### Computed density of states near the Fermi level and mean nearest-neighbour distance in crystals that contain tantalum

Using Quantum ESPRESSO with PBE, I calculated the density of states near the Fermi level and mean nearest-neighbour distance of 17 crystals that contain tantalum, as listed below.

| crystal | structure | DOS within 0.2 eV of the Fermi level (states/eV per atom) | mean nearest-neighbour distance (Å) |
|---|---|---|---|
| Ta6Si2B | P-62m | 1.000 | 2.554 |
| HfTaO4 | R-3m | 0.881 | 2.175 |
| Ta4C | Pm-3m | 0.827 | 2.342 |
| Ta4NiRu | I422 | 0.794 | 2.627 |
| TaPtGe | P4/nmm | 0.673 | 2.636 |
| TaMo2 | Fmmm | 0.534 | 2.727 |
| TaW2N3 | P-6m2 | 0.465 | 2.210 |
| Ta2Nb3N5 | R-3m | 0.461 | 2.198 |
| TaNi2 | I4/mmm | 0.444 | 2.599 |
| Ta2Ge | CdI2 type | 0.441 | 2.656 |
| ZrTa2NbN4 | P3m1 | 0.428 | 2.013 |
| Ta4VC5 | I4/mmm | 0.419 | 2.169 |
| Ta4VCN4 | Cm | 0.403 | 2.181 |
| TaAlN | P4/nmm | 0.385 | 2.321 |
| TaInO2 | P-6m2 | 0.350 | 2.208 |
| TaWGe4 | P4/mmm | 0.304 | 2.738 |
| TaB | rock salt | 0.186 | 2.298 |

Across these crystals, knowing the density of states near the Fermi level told little about the mean nearest-neighbour distance. The density of states near the Fermi level ranged from 0.186 states/eV per atom for TaB up to 1.000 states/eV per atom for Ta6Si2B.